For this table I ran LAMMPS with EAM on 9 crystals of space group Pmm2 and took their mean nearest-neighbour distance and density from the output. Unlike the other columns, the mean atomic mass needs no calculation. The formula determines it.

\begin{tabular}{lrrr}
\hline
crystal & mean atomic mass (u) & mean nearest-neighbour distance (Å) & density (g/cm³) \\
\hline
CoNi6Pt & 75.77 & 2.472 & 11.3 \\
FeCoNi2PdPt3 & 115.48 & 2.568 & 15.0 \\
FeNiCuPd & 71.13 & 2.554 & 9.4 \\
AlCu3Ag4 & 81.14 & 2.720 & 8.8 \\
FeNi & 57.27 & 2.500 & 8.4 \\
Co6NiPd & 64.84 & 2.500 & 9.2 \\
FeCoPt2 & 126.23 & 2.580 & 16.3 \\
Fe2Co2Ni3Pt & 75.09 & 2.505 & 11.0 \\
Ag3Au & 130.15 & 2.848 & 12.7 \\
\hline
\end{tabular}

- I get the largest mean nearest-neighbour distance for Ag3Au (2.848 Å) and the smallest mean nearest-neighbour distance for CoNi6Pt (2.472 Å).
- As far as I can see, mean nearest-neighbour distance and mean atomic mass tend to rise together here.
- I'd point out FeNiCuPd and CoNi6Pt as a counterexample. FeNiCuPd has a mean nearest-neighbour distance of 2.554 Å and CoNi6Pt one of 2.472 Å, while their mean atomic masses are 71.13 u and 75.77 u, so the mean atomic mass of FeNiCuPd is lower.